This entry gives distance to the site's neighbours and substitution energy for 8 mercury-doped crystals. The values come from PBEsol calculations in VASP.

| crystal | crystal structure | defect | mean distance to neighbours (Å) | substitution energy (eV) |
|---|---|---|---|---|
| Al2GaN3 | Cm | Hg-doped, cell of 36 atoms | 2.20 | 7.1 |
| Hf2GaSb3 | P-4m2 | Hg-doped, cell of 24 atoms | 2.92 | 0.9 |
| Ga2InN3 | P3m1 | Hg-doped, cell of 24 atoms | 2.21 | 3.1 |
| Al5SbAs4 | R3m | Hg-doped, cell of 40 atoms | 2.62 | 1.2 |
| AlAgTe2 | P3m1 | Hg-doped, cell of 36 atoms | 2.85 | 0.2 |
| Al5InSb6 | C222 | Hg-doped, cell of 24 atoms | 2.77 | 0.8 |
| NaLaO2 | R-3m | Hg-doped, cell of 28 atoms | 2.75 | 2.9 |
| AgBr | rock salt | Hg-doped, cell of 32 atoms | 2.99 | 0.4 |

A larger distance to the site's neighbours mostly goes with a lower substitution energy in this table. An example that breaks the trend is Hg-doped Hf2GaSb3, whose distance to the site's neighbours of 2.92 Å is larger than the 2.85 Å of Hg-doped AlAgTe2, but whose substitution energy of 0.9 eV is higher than the 0.2 eV of Hg-doped AlAgTe2. Compare Hg-doped Al2GaN3 with Hg-doped Ga2InN3. Distance to the site's neighbours: 2.20 Å and 2.21 Å, nearly the same. Substitution energy: 7.1 eV and 3.1 eV, clearly different. Mean distance to the site's neighbours: 2.44 Å for the 3 crystals that contain gallium, 2.80 Å for the rest. The energies listed assume neutral defects and the pure elements as the source and sink of atoms.